The 11 crystals that contain potassium in the table below were calculated with LDA in SIESTA 5.4.2, and for each we give the band gap and effective electron mass. The geometries used throughout were relaxed beforehand with PBEsol, a different method from the one used for the properties.

| crystal | structure | band gap (eV) | electron mass (mₑ) |
|---|---|---|---|
| K5AgS3 | P-62m | 1.04 | 0.28 |
| K2TaNbO6 | Amm2 | 1.83 | 0.43 |
| K5AgSe3 | P-62m | 0.96 | 0.23 |
| K3Ca2Cl7 | I4/mmm | 4.54 | 0.43 |
| CsKSnCl6 | P4_2/mmc | 2.22 | 0.47 |
| K3Na2Cl5 | Immm | 4.78 | 0.41 |
| K2TeI3Cl3 | R3m | 1.66 | 0.44 |
| K2TaVO6 | Amm2 | 1.88 | 0.73 |
| KLiTaNbS6 | R3 | 0.49 | 0.48 |
| KInP2S7 | C2 | 1.91 | 1.35 |
| K5AgTe3 | P-62m | 1.05 | 0.22 |

K3Na2Cl5 has the largest band gap in the table, at 4.78 eV, and KLiTaNbS6 has the smallest band gap, at 0.49 eV. Knowing the band gap of a crystal in this set says little about its effective electron mass.